Crystals of space group Pmmm: density and density of states near the Fermi level

This table lists the density and density of states near the Fermi level of 10 crystals of space group Pmmm. We calculate all values with PBEsol in GPAW.

```
crystal     density (g/cm³)  DOS within 0.2 eV of the Fermi level (states/eV per atom)
CdPbH3F3                4.4                                                      0.175
ZnGeB4                  5.3                                                      0.218
ZrTi2MoSi4              5.5                                                      0.557
ZnSnB4                  6.0                                                      0.220
Zr2HfNbSi4              7.0                                                      0.496
ZnPbB4                  7.7                                                      0.253
Mn2CoNi                 8.9                                                      1.352
CdCu3                   9.4                                                      0.299
NbCoCuAg                9.7                                                      0.866
CoAg3                  10.4                                                      1.010
```

At 1.352 states/eV per atom, the density of states near the Fermi level of Mn2CoNi is the highest in the table. CdPbH3F3 sits at the other end with 0.175 states/eV per atom. In most cases, a crystal whose density is higher also has a higher density of states near the Fermi level. Compare ZnPbB4 with ZrTi2MoSi4: ZnPbB4 has a higher density (7.7 g/cm³ against 5.5 g/cm³), and still its density of states near the Fermi level is lower (0.253 states/eV per atom against 0.557 states/eV per atom). The density of states near the Fermi level rises steadily as one element moves down its group: ZnGeB4 0.218 states/eV per atom, ZnSnB4 0.220 states/eV per atom, ZnPbB4 0.253 states/eV per atom.